## Density and volume per atom of crystals of space group P-6m2

PBE calculations in the unnamed code gave the density and volume per atom listed here for 14 crystals of space group P-6m2.

```
crystal    density (g/cm³)  volume per atom (Å³)
Ga2GeO2               4.81                 16.84
TiC                   4.88                 10.18
Cd                    8.13                 22.97
AlO2                  3.29                  9.91
Li3ZrN2               2.69                 14.41
NbCuP2                5.94                 15.27
Al2Pt                 8.19                 16.84
Si                    2.49                 18.76
Y2Si3O                2.59                 29.69
AlCu2                 6.46                 13.20
AlIn2N3               4.21                 19.61
AlSi2B                2.89                 13.51
CuSn5                 7.17                 25.36
GaBiTe2Se             6.56                 31.05
```

GaBiTe2Se has the largest volume per atom in the table, 31.05 Å³, and AlO2 the smallest volume per atom, 9.91 Å³. In this table, density and volume per atom show no clear relation. The density follows from the mean atomic mass over the volume per atom, in u per Å³, times 1.6605 for g/cm³. AlCu2 and GaBiTe2Se have nearly the same density (6.46 g/cm³ and 6.56 g/cm³) but clearly different volume per atom: 13.20 Å³ against 31.05 Å³. Crystals that contain aluminium (5 in the table) average 14.61 Å³ in volume per atom, the rest 20.50 Å³.